Calculated maximum gap near the Fermi level, change in volume per atom and distance to the site's neighbours of point defects in crystals that contain germanium

For 12 point defects in crystals that contain germanium, the maximum gap near the Fermi level, change in volume per atom and distance to the site's neighbours were calculated with r2SCAN using the unnamed code, and the results are collected in the following table.

```json
[
  {"crystal": "Si3GeO8", "crystal structure": "C2", "defect": "B-doped, cell of 48 atoms", "max. gap near the Fermi level (eV)": 5.054, "change in volume (%)": -3.1, "mean distance to neighbours (Å)": 1.46},
  {"crystal": "BaGeB2O6", "crystal structure": "R-3", "defect": "Ga-doped, cell of 70 atoms", "max. gap near the Fermi level (eV)": 4.768, "change in volume (%)": 0.4, "mean distance to neighbours (Å)": 1.96},
  {"crystal": "In2Ge2O7", "crystal structure": "C2/m", "defect": "Si-doped, cell of 33 atoms", "max. gap near the Fermi level (eV)": 2.910, "change in volume (%)": -1.6, "mean distance to neighbours (Å)": 1.64},
  {"crystal": "Ge2SnO6", "crystal structure": "C2/c", "defect": "Sb-doped, cell of 36 atoms", "max. gap near the Fermi level (eV)": 2.310, "change in volume (%)": 1.1, "mean distance to neighbours (Å)": 2.11},
  {"crystal": "GeSe2", "crystal structure": "I-42d", "defect": "Te-doped, cell of 48 atoms", "max. gap near the Fermi level (eV)": 1.835, "change in volume (%)": 0.9, "mean distance to neighbours (Å)": 2.57},
  {"crystal": "Ga4GeO8", "crystal structure": "C2/m", "defect": "Pb-doped, cell of 26 atoms", "max. gap near the Fermi level (eV)": 1.713, "change in volume (%)": 6.6, "mean distance to neighbours (Å)": 2.26},
  {"crystal": "ZnGeN2", "crystal structure": "Pna2_1", "defect": "Cu-doped, cell of 32 atoms", "max. gap near the Fermi level (eV)": 1.401, "change in volume (%)": -0.2, "mean distance to neighbours (Å)": 2.03},
  {"crystal": "SiGeSnN4", "crystal structure": "P2_1/m", "defect": "Ce-doped, cell of 28 atoms", "max. gap near the Fermi level (eV)": 1.346, "change in volume (%)": 2.3, "mean distance to neighbours (Å)": 2.17},
  {"crystal": "Ti2Pt2SiGe", "crystal structure": "P-4m2", "defect": "Cu-doped, cell of 48 atoms", "max. gap near the Fermi level (eV)": 1.081, "change in volume (%)": -0.6, "mean distance to neighbours (Å)": 2.50},
  {"crystal": "ZnCu2GeS4", "crystal structure": "I-42m", "defect": "Ga-doped, cell of 40 atoms", "max. gap near the Fermi level (eV)": 0.864, "change in volume (%)": 0.1, "mean distance to neighbours (Å)": 2.29},
  {"crystal": "ZnGeAs2", "crystal structure": "I-42d", "defect": "Ga-doped, cell of 40 atoms", "max. gap near the Fermi level (eV)": 0.647, "change in volume (%)": -0.2, "mean distance to neighbours (Å)": 2.44},
  {"crystal": "GeSnSeS3", "crystal structure": "C2/m", "defect": "Cl-doped, cell of 24 atoms", "max. gap near the Fermi level (eV)": 0.407, "change in volume (%)": 0.9, "mean distance to neighbours (Å)": 2.79}
]
```

The maximum gap near the Fermi level and the distance to the site's neighbours tend to move in opposite directions: most crystals with a larger maximum gap near the Fermi level have a smaller distance to the site's neighbours. A case that does not fit is that of Te-doped GeSe2 and Ce-doped SiGeSnN4. The maximum gap near the Fermi level is 1.835 eV for Te-doped GeSe2 and 1.346 eV for Ce-doped SiGeSnN4, and the distance to the site's neighbours is 2.57 Å and 2.17 Å, so the crystal with the larger maximum gap near the Fermi level here has the larger distance to the site's neighbours.